# Mean nearest-neighbour distance and lattice parameter c of crystals of space group P-62m that contain nickel

The mean nearest-neighbour distance and lattice parameter c shown for the following 13 crystals of space group P-62m that contain nickel were obtained by calculation, with r2SCAN as the method and VASP as the code.

| crystal | mean nearest-neighbour distance (Å) | c (Å) |
|---|---|---|
| YAlNi | 2.6812 | 3.894 |
| Zr6Ga2Ni | 2.7778 | 3.395 |
| HfAlNi | 2.5479 | 3.416 |
| HfGaNi | 2.5488 | 3.379 |
| ZrAlNi | 2.5709 | 3.511 |
| ZrNiSn | 2.6325 | 3.949 |
| ZrGaNi | 2.5709 | 3.442 |
| NiPdSi | 2.3556 | 3.503 |
| TiGaNi | 2.4819 | 3.157 |
| Ta6NiGe2 | 2.6062 | 3.464 |
| Ni2Ge | 2.3693 | 2.876 |
| NiIrSi | 2.3057 | 3.669 |
| Zr3Ta3NiGe2 | 2.6841 | 3.470 |

The lattice parameter c does not follow the mean nearest-neighbour distance in any clear way across this set. Taking only the 3 crystals that contain germanium, the lattice parameter c averages 3.270 Å. The remaining crystals average 3.531 Å. The largest lattice parameter c in the table belongs to ZrNiSn, at 3.949 Å, and the smallest to Ni2Ge, at 2.876 Å.